For 18 crystals with the rock-salt structure, the table gives the mean nearest-neighbour distance and density as calculated with PBEsol in CP2K.

```
crystal,mean nearest-neighbour distance (Å),density (g/cm³)
AlSb,2.88,5.159
SrS,3.01,3.653
AlSe,2.72,4.375
SrO,2.58,4.988
ScSe,2.71,5.192
KI,3.52,3.158
AlN,2.03,4.052
GeS,2.69,4.456
AgBr,2.86,6.643
VB,2.13,5.336
CaTe,3.17,4.372
TiS,2.45,4.508
NaF,2.33,2.755
YBi,3.14,7.978
LiCl,2.54,2.137
SrSe,3.13,4.531
YP,2.81,4.501
VSi,2.42,4.608
```

We find no clear link between mean nearest-neighbour distance and density in these data. CaTe and YBi have nearly the same mean nearest-neighbour distance (3.17 Å and 3.14 Å), but clearly different densities (4.372 g/cm³ and 7.978 g/cm³).